## Volume per atom and density of crystals of two elements

The table holds volume per atom and density for 12 crystals of two elements. The values come from vdW-DF2 calculations run in VASP 6.6.1. Mean atomic mass comes from the formula alone, not from the calculations.

| crystal | structure | mean atomic mass (u) | volume per atom (Å³) | density (g/cm³) |
|---|---|---|---|---|
| WC | WC type | 98 | 11.2 | 14.6 |
| NbIr | P4/mmm | 143 | 17.2 | 13.7 |
| PbSe | rock salt | 143 | 32.9 | 7.2 |
| HfS2 | CdI2 type | 81 | 24.5 | 5.5 |
| YSb | rock salt | 105 | 32.2 | 5.4 |
| BAs | zinc blende | 43 | 14.8 | 4.8 |
| BeTe | zinc blende | 68 | 24.1 | 4.7 |
| GaP | wurtzite | 50 | 22.3 | 3.8 |
| ScS | rock salt | 39 | 19.1 | 3.4 |
| ScAl3 | Cu3Au type | 31 | 17.7 | 3.0 |
| Li2Se | antifluorite | 31 | 18.8 | 2.7 |
| CaCl2 | rutile | 37 | 29.6 | 2.1 |

As a rule, a higher density goes with a higher mean atomic mass, though not in every case. WC and PbSe do not fit. The density is higher for WC (14.6 g/cm³ against 7.2 g/cm³), while the mean atomic mass of WC is lower (98 u against 143 u). Although the atoms of PbSe are heavier, it is less dense than WC, since each atom occupies more volume, 32.9 Å³ against 11.2 Å³. Density ranges from 2.1 g/cm³ for CaCl2 to 14.6 g/cm³ for WC.